Listed below are 15 point defects in crystals that contain carbon with their outward shift of the neighbours and density of states near the Fermi level, as calculated with r2SCAN in VASP.

| crystal | crystal structure | defect | mean outward shift of neighbours (Å) | DOS within 0.4 eV of the Fermi level (states/eV per atom) |
|---|---|---|---|---|
| Si4GeC | Imm2 | C-on-Si antisite (next to 1 Ge and 3 Si), cell of 30 atoms | -0.285 | 0.0 |
| Zr2HfCN2 | P3m1 | Hf-on-Zr antisite (next to 3 C and 3 N), cell of 24 atoms | -0.027 | 0.3 |
| Ta3CN2 | Pmm2 | C-on-N antisite (site 3 of 3), cell of 24 atoms | -0.001 | 0.3 |
| GaMo2C | P6_3/mmc | Ga vacancy, cell of 31 atoms | 0.002 | 0.5 |
| Si5GeC4 | Cm | Si vacancy (site 5 of 5), cell of 29 atoms | 0.010 | 0.0 |
| ZrHfC2 | P4/mmm | Zr-on-Hf antisite, cell of 32 atoms | 0.015 | 0.1 |
| NbSiC2 | R3m | C vacancy (next to 3 Nb and 1 Si), cell of 27 atoms | 0.019 | 0.3 |
| Hf2Ti2CN3 | P4/mmm | Hf-on-Ti antisite, cell of 32 atoms | 0.021 | 0.3 |
| Ta2VC3 | P-3m1 | Ta vacancy, cell of 23 atoms | 0.030 | 0.3 |
| Ti8CN3 | P-4m2 | Ti vacancy (site 1 of 4), cell of 23 atoms | 0.042 | 0.6 |
| HfTa2C3 | P-3m1 | Ta vacancy, cell of 23 atoms | 0.067 | 0.2 |
| TiTaC | P3m1 | C vacancy, cell of 26 atoms | 0.074 | 0.7 |
| Zr2CS | P6_3/mmc | Zr vacancy, cell of 31 atoms | 0.125 | 0.2 |
| TiTaNbC3 | I4mm | C vacancy (next to 1 Nb, 1 Ta and 4 Ti), cell of 29 atoms | 0.127 | 0.3 |
| ZrHfAl4C5 | R3m | C vacancy (site 1 of 5), cell of 32 atoms | 0.146 | 0.1 |

No clear relation between the density of states near the Fermi level and the outward shift of the neighbours appeared in this table. A mean outward shift of the neighbours of -0.085 Å was found for the 3 crystals that contain silicon, compared with 0.052 Å for the remainder. The largest outward shift of the neighbours was calculated for the C vacancy in ZrHfAl4C5, at 0.146 Å, and the smallest outward shift of the neighbours for the C-on-Si antisite in Si4GeC, at -0.285 Å.